### Results for crystals of space group P2/m: Young's modulus, longitudinal speed of sound, Poisson's ratio and bulk modulus

The table lists Young's modulus, longitudinal speed of sound, Poisson's ratio and bulk modulus for 7 crystals of space group P2/m. All values were calculated with PBE in VASP 6.6.1.

| crystal | Young's modulus (GPa) | longitudinal speed of sound (km/s) | Poisson's ratio | bulk modulus (GPa) |
|---|---|---|---|---|
| NaLiSc2F8 | 47.08 | 5.251 | 0.375 | 62.71 |
| Al2CuAg | 79.76 | 4.743 | 0.364 | 97.68 |
| AgW3 | 196.32 | 4.458 | 0.360 | 234.49 |
| Sc2AlInN4 | 294.78 | 8.150 | 0.251 | 197.00 |
| Si2GeSnO8 | 344.38 | 8.705 | 0.250 | 229.60 |
| Si3SnO8 | 379.58 | 9.429 | 0.241 | 244.08 |
| HfSi3O8 | 396.93 | 8.903 | 0.240 | 254.92 |

Here the Poisson's ratio and the Young's modulus put the crystals in exactly opposite orders. The 3 crystals that contain oxygen have a mean Young's modulus of 373.63 GPa. The rest average 154.48 GPa. The Young's modulus is highest for HfSi3O8 (396.93 GPa) and lowest for NaLiSc2F8 (47.08 GPa).